### Calculated volume per atom and density of crystals that contain tellurium

The table lists the volume per atom and density of 14 crystals that contain tellurium, as calculated with CHGNet 0.3.0+D3(BJ) in the chgnet package. Unlike the other columns, the mean atomic mass follows from the formula alone.

<table>
<tr><th>crystal</th><th>structure</th><th>mean atomic mass (u)</th><th>volume per atom (Å³)</th><th>density (g/cm³)</th></tr>
<tr><td>MgZnTe2</td><td>R3m</td><td>86</td><td>30.5</td><td>4.698</td></tr>
<tr><td>Zn3Cd2Te2S3</td><td>R3m</td><td>77</td><td>24.9</td><td>5.147</td></tr>
<tr><td>Ga4TeSe2S</td><td>R3m</td><td>75</td><td>23.9</td><td>5.180</td></tr>
<tr><td>GaTe</td><td>P-6m2</td><td>99</td><td>29.7</td><td>5.519</td></tr>
<tr><td>Cd4Te3S</td><td>P-43m</td><td>108</td><td>32.1</td><td>5.587</td></tr>
<tr><td>ZnTe</td><td>P6_3mc</td><td>96</td><td>28.3</td><td>5.665</td></tr>
<tr><td>ZnTe</td><td>zinc blende</td><td>96</td><td>28.3</td><td>5.670</td></tr>
<tr><td>CdTe</td><td>zinc blende</td><td>120</td><td>34.7</td><td>5.749</td></tr>
<tr><td>ZnCdTe2</td><td>P3m1</td><td>108</td><td>31.1</td><td>5.771</td></tr>
<tr><td>As2Te3</td><td>C2/m</td><td>107</td><td>26.7</td><td>6.636</td></tr>
<tr><td>BiSbTe3</td><td>C2/m</td><td>143</td><td>32.7</td><td>7.258</td></tr>
<tr><td>HgTe</td><td>zinc blende</td><td>164</td><td>35.1</td><td>7.766</td></tr>
<tr><td>Bi2TeI</td><td>R-3m</td><td>168</td><td>35.8</td><td>7.796</td></tr>
<tr><td>TaBiTe4</td><td>Pmn2_1</td><td>150</td><td>29.8</td><td>8.356</td></tr>
</table>

Where the mean atomic mass is higher, the density is usually higher too. One exception is given by MgZnTe2 and Ga4TeSe2S, with values of mean atomic mass of 86 u and 75 u and values of density of 4.698 g/cm³ and 5.180 g/cm³. Here the crystal with the higher mean atomic mass, MgZnTe2, has the lower density.

Although its atoms are heavier on average than those of Ga4TeSe2S, MgZnTe2 is the less dense crystal. Each atom takes up more room (30.5 Å³ against 23.9 Å³), and density is the mean atomic mass divided by the volume per atom. At the top of the range in density stands TaBiTe4 with 8.356 g/cm³. At the bottom stands MgZnTe2 with 4.698 g/cm³.